## A table of crystals of space group P4mm with their minimum direct gaps

Calculations with PBEsol in VASP give the minimum direct gaps for the 7 crystals of space group P4mm in the table below. The atomic positions and cell shapes come from an earlier relaxation with PBE. The mean atomic mass column is read off the formula of each crystal and was not calculated.

\begin{tabular}{lrr}
\hline
crystal & mean atomic mass (u) & minimum direct gap (eV) \\
\hline
Ba2TiSnO6 & 54 & 2.78 \\
NaBiO2 & 66 & 1.50 \\
PbZrO3 & 69 & 2.59 \\
RbNaICl & 68 & 3.73 \\
CsTlBrCl & 113 & 2.89 \\
Sc3Al2InN6 & 32 & 0.37 \\
Cs2BrCl & 95 & 4.24 \\
\hline
\end{tabular}

The minimum direct gap is largest for Cs2BrCl, at 4.24 eV, and smallest for Sc3Al2InN6, at 0.37 eV. There is a tendency for the mean atomic mass and the minimum direct gap to rise together: crystals with a higher mean atomic mass usually have a larger minimum direct gap. NaBiO2 and Ba2TiSnO6 go against the tendency. Although the mean atomic mass of NaBiO2 is higher (66 u versus 54 u), its minimum direct gap is smaller than that of Ba2TiSnO6 (1.50 eV versus 2.78 eV).